# Effective electron mass and lattice parameter a in crystals of space group R-3m that contain tellurium

The following table contains the effective electron mass and lattice parameter a of 9 crystals of space group R-3m that contain tellurium. None of the values are measured. They were obtained from calculations with PBE in VASP.

| crystal | electron mass (mₑ) | a (Å) |
|---|---|---|
| Mg7Te6Se | 0.218 | 4.178 |
| NaYbTe2 | 0.451 | 4.369 |
| LiSbTe2 | 0.147 | 4.339 |
| LaAgTe2 | 0.642 | 4.629 |
| Pb2TeSe | 0.134 | 4.519 |
| LiBiTe2 | 0.155 | 4.414 |
| Cs4CdHgTe2 | 0.334 | 6.459 |
| KBiTe2 | 0.146 | 4.597 |
| CaZnTe2 | 0.240 | 4.294 |

No clear connection between the effective electron mass and the lattice parameter a can be seen among these crystals. In this set, LaAgTe2 stands at the top in effective electron mass, with 0.642 mₑ, and Pb2TeSe at the bottom, with 0.134 mₑ.